# Crystals of space group R-3m that contain palladium: mean nearest-neighbour distance and density

We calculated the mean nearest-neighbour distance and density of 7 crystals of space group R-3m that contain palladium. The method was CHGNet 0.3.0, and the program was the chgnet package. Unlike the other columns, the mean atomic mass is not computed. It is fixed by the composition.

| crystal | mean atomic mass (u) | mean nearest-neighbour distance (Å) | density (g/cm³) |
|---|---|---|---|
| Co3CuPd4O8 | 50 | 1.95 | 7.532 |
| CoPdO2 | 49 | 1.95 | 7.611 |
| CuPdO2 | 50 | 1.99 | 7.228 |
| NiPd | 83 | 2.63 | 10.233 |
| FePd3 | 94 | 2.65 | 10.629 |
| CoPd | 83 | 2.65 | 10.191 |
| AuPd | 152 | 2.84 | 15.045 |

The density of AuPd is the highest in this set, at 15.045 g/cm³. At the other end, CuPdO2 has a density of 7.228 g/cm³. Sorting by mean atomic mass roughly sorts the crystals by density as well. Where the mean atomic mass is higher, the density is usually higher.

The trend does not hold for CuPdO2 and CoPdO2. CuPdO2 has a higher mean atomic mass than CoPdO2 (50 u and 49 u). Its density of 7.228 g/cm³ is still lower than the 7.611 g/cm³ of CoPdO2. The heavier atoms of CuPdO2 do not make it the denser crystal. Each atom takes up more room, with 11.600 Å³ against 10.765 Å³ for CoPdO2. This difference in volume fully accounts for the lower density of CuPdO2.